**Computed band gap, lattice parameter a and lattice parameter b of crystals of space group Cmm2 that contain oxygen**

All values in the following table come from LDA calculations in SIESTA and give the band gap, lattice parameter a and lattice parameter b of 9 crystals of space group Cmm2 that contain oxygen.

<table>
<tr><th>crystal</th><th>band gap (eV)</th><th>a (Å)</th><th>b (Å)</th></tr>
<tr><td>HfSiGe2O8</td><td>2.1</td><td>6.21</td><td>6.3462</td></tr>
<tr><td>ZrSiGe2O8</td><td>2.0</td><td>6.22</td><td>6.3751</td></tr>
<tr><td>SiGe2SnO8</td><td>1.5</td><td>6.20</td><td>6.3135</td></tr>
<tr><td>TiIr2WO8</td><td>0.4</td><td>6.57</td><td>6.6523</td></tr>
<tr><td>Hf2NbFeO8</td><td>0.4</td><td>6.63</td><td>6.6813</td></tr>
<tr><td>Hf2TiNbO8</td><td>0.0</td><td>6.64</td><td>6.6915</td></tr>
<tr><td>WSiGe2O8</td><td>0.0</td><td>6.17</td><td>6.2370</td></tr>
<tr><td>Ir2RuWO8</td><td>0.0</td><td>6.32</td><td>6.4007</td></tr>
<tr><td>Hf2NbVO8</td><td>0.0</td><td>6.62</td><td>6.6544</td></tr>
</table>

- The largest lattice parameter a in the table belongs to Hf2TiNbO8 (6.64 Å), and the smallest to WSiGe2O8 (6.17 Å).
- Ranking the crystals by lattice parameter a gives the same ranking as by lattice parameter b, all the way through.
- If we separate out the 4 crystals that contain germanium, their mean lattice parameter a is 6.20 Å, against 6.56 Å for the remainder of the table.

With LDA, calculated band gaps tend to come out smaller than the measured values.